The band gap, maximum zone-centre phonon frequency without LO shift and minimum optical phonon frequency of 7 crystals of space group R3m that contain carbon were computed at the PBEsol level with SIESTA 5.4.2. The table below gives the results.

| crystal | band gap (eV) | max. phonon at Γ, no LO shift (cm⁻¹) | min. optical phonon at Γ (cm⁻¹) |
|---|---|---|---|
| NaCNO | 4.42 | 2237.78 | 125.9 |
| NaCSN | 3.52 | 2023.41 | 89.0 |
| NaSeCN | 3.09 | 1989.49 | 55.8 |
| TiSiC2 | 1.22 | 750.38 | 161.9 |
| SiSnC2 | 0.83 | 812.29 | 167.3 |
| SiPbC2 | 0.47 | 810.35 | 137.7 |
| NbMoCN | 0.00 | 723.11 | 160.6 |

- NaCNO had the largest band gap, at 4.42 eV, and NbMoCN the smallest, at 0.00 eV.
- Where the maximum zone-centre phonon frequency without LO shift was higher, the band gap was usually larger too.
- Against this, SiSnC2 had a higher maximum zone-centre phonon frequency without LO shift than TiSiC2 (812.29 cm⁻¹ and 750.38 cm⁻¹), while its band gap was smaller (0.83 eV and 1.22 eV).